### Density and degree of spin polarisation near the Fermi level of crystals of four elements

Below are the density and degree of spin polarisation near the Fermi level of 18 crystals of four elements. All values were calculated with PBE using VASP 6.6.1.

```
crystal	structure	density (g/cm³)	degree of spin polarisation (%)
ScNiAu2O4	P-3m1	9.0	87
K2FeAgH6	P4/mmm	3.3	81
Sr2VSbO6	Pm	4.5	72
HfCr2CN2	I4/mmm	8.6	64
NaScFe2O4	P4/mmm	4.5	62
ZnFeNiAg	Pmm2	8.7	54
CoCuAgSn	F-43m	9.3	42
CoCu2SnS4	I-42m	4.6	40
Nb2VCN2	I4mm	7.4	28
NiCuAgPt	Pmmm	12.6	19
LaCoPO	P4/nmm	6.2	18
MnFePd5Pt	Pmmm	11.7	14
MnFe4Co2Ni3	P4mm	8.5	13
Cd2Co3Ni3C2	P4mm	8.8	12
Sr2ZrIrO6	P4/mmm	6.7	10
Sr2CoWS6	Fm-3m	4.9	9
KGdRu2S6	P4/mmm	4.8	3
MoTeBr2N2	P-6m2	6.1	3
```

The density and the degree of spin polarisation near the Fermi level don't seem to be connected in any clear way here. The density barely separates ZnFeNiAg from Cd2Co3Ni3C2, at 8.7 g/cm³ and 8.8 g/cm³, while the degree of spin polarisation near the Fermi level does, at 54 % and 12 %.